Tin-doped crystals that contain phosphorus: distance to the site's neighbours, substitution energy and change in volume per atom

Using UPET with PET-OMat-S, we computed the distance to the site's neighbours, substitution energy and change in volume per atom of 10 tin-doped crystals that contain phosphorus. The table gives the values.

```
crystal       crystal structure                      defect  mean distance to neighbours (Å)  substitution energy (eV)  change in volume (%)
InBP2                       R3m  Sn-doped, cell of 28 atoms                             2.49                       0.3                 0.206
In2AsP                      R3m  Sn-doped, cell of 28 atoms                             2.63                       0.4                 0.479
Al2GaInP4                 P-42m  Sn-doped, cell of 32 atoms                             2.53                       0.5                -0.065
GaP                    wurtzite  Sn-doped, cell of 36 atoms                             2.52                       1.1                 1.319
AlGaIn2As2P2               Fmm2  Sn-doped, cell of 32 atoms                             2.62                       1.2                 1.847
AlIn5As2P4                 P3m1  Sn-doped, cell of 48 atoms                             2.77                       1.3                 0.932
Al3Ga3As4P2                P3m1  Sn-doped, cell of 36 atoms                             2.61                       1.5                 1.645
GaInP2                       Pm  Sn-doped, cell of 24 atoms                             2.66                       1.9                 3.063
Be2SiGeP4                   I-4  Sn-doped, cell of 32 atoms                             2.49                       2.3                 2.438
AlGa2PN2                     Cm  Sn-doped, cell of 36 atoms                             2.62                       2.9                 9.838
```

As a tendency, a larger change in volume per atom went with a higher substitution energy in this table. The trend did not hold for Sn-doped InBP2 and Sn-doped Al2GaInP4: Sn-doped InBP2 had the larger change in volume per atom (0.206 %, against -0.065 % for Sn-doped Al2GaInP4), but its substitution energy, 0.3 eV, was lower than that of Sn-doped Al2GaInP4, 0.5 eV. The substitution energy was highest for Sn-doped AlGa2PN2 (2.9 eV) and lowest for Sn-doped InBP2 (0.3 eV). Averaged over the 6 crystals that contain indium, the substitution energy was 0.9 eV. For the remaining crystals the mean was 1.9 eV.

The energies listed are for neutral defects, taking the pure elements as the source and sink of atoms.